Crystals that contain carbon: minimum direct gap, volume per atom and minimum optical phonon frequency

Here we look at 9 crystals that contain carbon. Their minimum direct gap, volume per atom and minimum optical phonon frequency were calculated with HSE06+D3, using VASP, and are given in the table.

| crystal | structure | minimum direct gap (eV) | volume per atom (Å³) | min. optical phonon at Γ (cm⁻¹) |
|---|---|---|---|---|
| AuCN | R3m | 4.58 | 20.74 | 238.9 |
| CuCN | R3m | 4.41 | 18.45 | 193.5 |
| AgCN | P6mm | 4.23 | 20.07 | 159.9 |
| CSO | R3m | 6.37 | 22.89 | 85.7 |
| ZnH6C2 | P2_1/c | 5.67 | 9.99 | 43.3 |
| Au2C2SN2O | Pm | 3.32 | 19.18 | 40.5 |
| H2SeC4N | P2_1/c | 3.72 | 12.89 | 30.5 |
| C11F7 | C2/m | 3.13 | 12.65 | 20.0 |
| H4CSN2 | Pnma | 4.67 | 10.89 | -41.6 |

In general, the minimum optical phonon frequency and the volume per atom go up together, although not in every case. One case that goes against this is CuCN compared with CSO. With a minimum optical phonon frequency of 193.5 cm⁻¹ against 85.7 cm⁻¹, CuCN has the higher minimum optical phonon frequency, but its volume per atom of 18.45 Å³ is smaller than the 22.89 Å³ of CSO.

ZnH6C2 and H2SeC4N also break the pattern: ZnH6C2 has the higher minimum optical phonon frequency (43.3 cm⁻¹ against 30.5 cm⁻¹), yet its volume per atom of 9.99 Å³ is smaller than the 12.89 Å³ of H2SeC4N. The highest minimum optical phonon frequency we found belongs to AuCN, at 238.9 cm⁻¹. The lowest belongs to H4CSN2, at -41.6 cm⁻¹. The 3 crystals that contain hydrogen have a mean minimum optical phonon frequency of 10.7 cm⁻¹, compared with 123.1 cm⁻¹ for the others.

Negative entries in this phonon table are imaginary frequencies written with a minus sign. They show that the structure isn't stable as it is. These results do not tell us if all the crystals can be made in practice. Some of them have only been described on paper.